Here 10 crystals of space group Cm are compared by their extinction coefficient at 193 nm, extinction coefficient at 589 nm and mean nearest-neighbour distance, each value calculated with PBEsol as implemented in GPAW.

| crystal | extinction coefficient at 193 nm | extinction coefficient at 589 nm | mean nearest-neighbour distance (Å) |
|---|---|---|---|
| Cu2GeS3 | 1.95 | 1.0 | 2.24 |
| BaSrBi2O6 | 1.31 | 0.3 | 2.23 |
| Cu2HgGeTeS3 | 1.95 | 1.2 | 2.35 |
| BaSrP2O6 | 0.36 | 1.3 | 1.78 |
| Ge8TeSe2S5 | 2.19 | 4.3 | 2.53 |
| BaSrAs2O6 | 0.70 | 0.7 | 1.95 |
| Cu2HgGeTe3S | 2.09 | 1.3 | 2.42 |
| BaSrSb2O6 | 1.08 | 1.8 | 2.15 |
| Al2AsN | 2.20 | 0.2 | 2.05 |
| Ge4Te2SeS | 2.23 | 5.1 | 2.65 |

The extinction coefficient at 193 nm ranges from 0.36 for BaSrP2O6 up to 2.23 for Ge4Te2SeS. If the rows are compared pairwise, the one with the larger mean nearest-neighbour distance usually also has the higher extinction coefficient at 193 nm.

Against the tendency, Cu2HgGeTeS3 combines a larger mean nearest-neighbour distance than Al2AsN (2.35 Å against 2.05 Å) with an extinction coefficient at 193 nm that is lower (1.95 against 2.20). Along BaSrP2O6 0.36, BaSrAs2O6 0.70, BaSrSb2O6 1.08, BaSrBi2O6 1.31, where one element moves down its group, the extinction coefficient at 193 nm goes up with each step. Averaged over the 4 crystals that contain oxygen, the extinction coefficient at 193 nm comes to 0.86, compared with 2.10 for the rest.